# Calculated volume per atom and net spin moment per atom for crystals of two elements

Here I have collected volume per atom and net spin moment per atom for 12 crystals of two elements. All values were calculated with PBEsol, using VASP.

| crystal | structure | volume per atom (Å³) | net moment per atom (μB) |
|---|---|---|---|
| CaSm | P4/mmm | 37.7 | 3.382 |
| Co3Pd | P-3m1 | 11.6 | 1.328 |
| Co5Ni4 | I4/mmm | 10.4 | 1.170 |
| Fe2N3 | P-3m1 | 8.1 | 0.857 |
| NiO | Cmc2_1 | 10.6 | 0.797 |
| MoO2 | rutile | 11.2 | 0.617 |
| HfV | WC type | 17.7 | 0.547 |
| CoCu2 | fluorite | 13.3 | 0.531 |
| Ni3Au | Fm-3m | 12.1 | 0.352 |
| VSe2 | rutile | 19.6 | 0.078 |
| FeF3 | R-3c | 13.0 | 0.000 |
| FeN | rock salt | 8.1 | 0.000 |

Across these crystals, the volume per atom does not follow the net spin moment per atom in any obvious way.